The following table summarises minimum direct gaps for 12 crystals of three elements. The values were computed in GPAW at the r2SCAN level. Relaxation of the structures had been carried out beforehand with PBEsol. The column of mean atomic mass is derived from the chemical formula alone.

```
crystal   structure  mean atomic mass (u)  minimum direct gap (eV)
Ga4SbAs3       Amm2                 78.18                     0.17
Ga2InSb3      I-4m2                103.26                     0.24
Ga3SbAs2      I-4m2                 80.13                     0.54
TiCu4S4       I-42m                 47.81                     1.90
MgZn3Te4      I-42m                 91.36                     2.07
YAlN2          R-3m                 35.98                     2.59
HfSnO4         Cmmm                 60.20                     3.07
ScInN2         R-3m                 46.95                     3.11
RbIF2          R-3m                 62.59                     3.14
TiSi2O6        C222                 22.23                     4.80
ZrHfO4       P2_1/m                 55.62                     5.16
LiAlH4        P-43m                  6.33                     5.88
```

A larger minimum direct gap mostly goes with a lower mean atomic mass. An exception is seen for RbIF2 and TiCu4S4: RbIF2 has the larger minimum direct gap of the two (3.14 eV against 1.90 eV), yet its mean atomic mass is higher (62.59 u against 47.81 u). Likewise, the tendency is not followed by ZrHfO4 and YAlN2. A larger minimum direct gap is found for ZrHfO4 than for YAlN2 (5.16 eV and 2.59 eV, respectively), while the mean atomic mass of ZrHfO4, at 55.62 u, is higher than that of YAlN2, at 35.98 u. A mean minimum direct gap of 0.32 eV is obtained for the 3 crystals that contain gallium, compared with 3.52 eV for the rest. Of the crystals listed, LiAlH4 has the largest minimum direct gap, at 5.88 eV, and Ga4SbAs3 the smallest, at 0.17 eV.